Comparison of minimum direct gap, density and mean nearest-neighbour distance across crystals of space group R3m that contain selenium

For 12 crystals of space group R3m that contain selenium, the minimum direct gap, density and mean nearest-neighbour distance were calculated with PBEsol in Quantum ESPRESSO 7.5. The results follow. The mean atomic mass is not a computed result. It follows from the chemical formula.

| crystal | minimum direct gap (eV) | density (g/cm³) | mean atomic mass (u) | mean nearest-neighbour distance (Å) |
|---|---|---|---|---|
| CsSe3Cl | 1.123 | 3.224 | 81 | 2.6624 |
| MgCd3Se2S2 | 0.790 | 4.671 | 73 | 2.5477 |
| Zn3CdSeS3 | 1.418 | 4.720 | 60 | 2.3699 |
| ZnBeSe2 | 2.232 | 4.926 | 58 | 2.2763 |
| Zn2Cd3Se2S3 | 1.020 | 5.040 | 72 | 2.4241 |
| Cd2SeS | 0.568 | 5.268 | 84 | 2.5532 |
| LiCoSeO | 0.722 | 5.409 | 40 | 2.0768 |
| Zn3BeCd3Se7 | 0.775 | 5.441 | 78 | 2.4333 |
| Zn4CdSe5 | 0.781 | 5.454 | 77 | 2.4512 |
| Zn5Cd2Se7 | 0.715 | 5.481 | 79 | 2.4628 |
| MgHgTeSe | 0.205 | 5.815 | 108 | 2.6909 |
| Cd2SnPb2Se5 | 0.311 | 7.556 | 115 | 2.8969 |

- Where the mean atomic mass is higher, the mean nearest-neighbour distance is mostly larger too.
- Compare Zn3BeCd3Se7 and MgCd3Se2S2. The mean atomic mass is higher for Zn3BeCd3Se7 (78 u) than for MgCd3Se2S2 (73 u), while the mean nearest-neighbour distance is smaller for Zn3BeCd3Se7 (2.4333 Å) than for MgCd3Se2S2 (2.5477 Å).
- The largest mean nearest-neighbour distance in the table belongs to Cd2SnPb2Se5 (2.8969 Å), the smallest to LiCoSeO (2.0768 Å).